**Calculated formation energy and volume per atom for crystals that contain phosphorus**

For 11 crystals that contain phosphorus the calculated formation energy and volume per atom are given below. The calculations used PBEsol and were run in VASP.

| crystal | formation energy (eV/atom) | volume per atom (Å³) |
|---|---|---|
| Ni2P (Pnma) | -0.548 | 10.83 |
| Nb4BP2N (P-3m1) | -0.989 | 13.45 |
| Ta3Nb5P8 (P3m1) | -1.062 | 15.55 |
| Nb3AsP2 (Cm) | -0.981 | 16.06 |
| ScAuP (P-62m) | -0.819 | 16.79 |
| Au3P (P-3m1) | 0.200 | 17.69 |
| Sc2InP3 (P-6m2) | -0.869 | 19.32 |
| In7As2P5 (R3m) | -0.195 | 26.18 |
| In5As3P2 (Imm2) | -0.194 | 27.07 |
| In12Bi2SbAs3P6 (P1) | -0.099 | 28.70 |
| Ba2Sr2Mg2P3Cl3 (Cm) | -1.348 | 29.53 |

Sorting by volume per atom does not bring the formation energies into any recognisable order. Taking the 4 crystals that contain indium separately, their mean volume per atom comes to 25.32 Å³, while the others average 17.13 Å³. The volume per atom is largest for Ba2Sr2Mg2P3Cl3, with 29.53 Å³, and smallest for Ni2P, with 10.83 Å³.